# Crystals of space group I4_1md: net spin moment per atom and density

In this table, 17 crystals of space group I4_1md appear with their net spin moment per atom and density. None of the numbers were measured. All were calculated with PBEsol in VASP 6.6.1.

| crystal | net moment per atom (μB) | density (g/cm³) |
|---|---|---|
| Fe3O4 | 0.000 | 5.335 |
| NbMnN | 0.000 | 7.892 |
| TiVO4 | 0.167 | 4.489 |
| VSiO4 | 0.167 | 4.524 |
| HfVO4 | 0.167 | 7.386 |
| FeNiB2 | 0.194 | 7.282 |
| CeAlSi | 0.285 | 5.188 |
| CeAlGe | 0.305 | 6.182 |
| NbVO4 | 0.333 | 5.338 |
| LiVBr4 | 0.333 | 4.428 |
| TaVO4 | 0.333 | 7.534 |
| CeAlSn | 0.338 | 6.368 |
| NbCrO4 | 0.500 | 5.410 |
| TaCrO4 | 0.500 | 7.639 |
| V2TeO2 | 0.564 | 5.701 |
| GdAgSeS | 1.750 | 6.876 |
| GdAgSeO | 1.750 | 7.877 |

As far as this table goes, net spin moment per atom does not follow density in any clear way. In the series CeAlSi 5.188 g/cm³, CeAlGe 6.182 g/cm³, CeAlSn 6.368 g/cm³, only one element changes, moving down its group, and the density rises step by step. Of all entries, NbMnN has the highest density (7.892 g/cm³) and LiVBr4 the lowest (4.428 g/cm³). NbMnN and GdAgSeO have nearly the same density (7.892 g/cm³ and 7.877 g/cm³) but clearly different net spin moment per atom: 0.000 μB against 1.750 μB.